Comparing minimum direct gaps across crystals that contain hafnium

We calculated minimum direct gaps for 6 crystals that contain hafnium. The method was PBE and the program was Elk. The results are collected in the table below. Before these calculations, each structure had been relaxed with PBE+D3(BJ). One column needs no calculation at all. The mean atomic mass comes straight from the chemical formula.

```
crystal	structure	mean atomic mass (u)	minimum direct gap (eV)
Zr2Hf2SnS10	P-3m1	65.25	1.4
HfS2	CdI2 type	80.87	1.8
HfS2	P6_3mc	80.87	1.8
HfSe2	CdI2 type	112.14	1.4
HfS2	Pa-3	80.87	0.7
HfS2	I-42d	80.87	2.3
```

We find no clear trend connecting minimum direct gap and mean atomic mass for these crystals. The largest minimum direct gap in this set belongs to HfS2 (I-42d), and the smallest minimum direct gap belongs to HfS2 (Pa-3). Their values are 2.3 eV and 0.7 eV.